### Calculated layer spacing, mean nearest-neighbour distance and electron affinity of sheets that contain selenium

The table below lists the layer spacing, mean nearest-neighbour distance and electron affinity of 7 sheets that contain selenium, calculated with PBEsol+D3 in SIESTA 5.4.2.

```
crystal	form	layer spacing (Å)	mean nearest-neighbour distance (Å)	electron affinity (eV)
SnSe2	2 layers	5.8761	2.74	5.414
ZnBi2Se4	2 layers	12.2835	2.77	4.824
InSe	3 layers	8.2431	2.65	4.611
In4Se3S	2 layers	8.2670	2.61	4.532
In3Se2S	2 layers	8.0914	2.59	4.491
Sb2Se3	2 layers	5.8929	2.71	4.294
Al2SeS	2 layers	7.9731	2.39	4.108
```

Where mean nearest-neighbour distance is larger, electron affinity is usually larger too. Against the tendency, Sb2Se3 shows a larger mean nearest-neighbour distance than In4Se3S (2.71 Å vs. 2.61 Å), while its electron affinity is smaller (4.294 eV vs. 4.532 eV).